## Crystals of space group Cm that contain chlorine: band gaps

For 8 crystals of space group Cm that contain chlorine, we calculated the band gaps with HSE06@PBE, using GPAW 26.7.0. The results are collected in the table that follows. These calculations start from structures that had already been relaxed, using r2SCAN rather than the method applied here. The mean atomic mass was not computed in the calculations but derived from the formula.

| crystal | mean atomic mass (u) | band gap (eV) |
|---|---|---|
| CsGeBr2Cl | 80 | 1.9 |
| K2BrCl | 48 | 5.8 |
| Cs4As3Cl3 | 86 | 1.0 |
| Rb2Au2I5Cl | 123 | 1.0 |
| In4Br3Cl | 92 | 1.5 |
| In4BrCl3 | 81 | 1.7 |
| Cs4Bi2AsCl3 | 113 | 0.5 |
| Cs3P2Br7Cl2 | 78 | 2.5 |

Of all the crystals in the table, K2BrCl has the largest band gap, at 5.8 eV, and Cs4Bi2AsCl3 has the smallest, at 0.5 eV. On the whole, the band gap and the mean atomic mass move in opposite directions: where the band gap is larger, the mean atomic mass is usually lower.

The tendency does not hold everywhere. Compared with Cs4Bi2AsCl3, Rb2Au2I5Cl has a larger band gap (1.0 eV against 0.5 eV) but a higher mean atomic mass (123 u against 113 u). If we separate the 5 crystals that contain bromine from the rest, the mean band gap comes to 2.7 eV for that group and 0.8 eV for the others.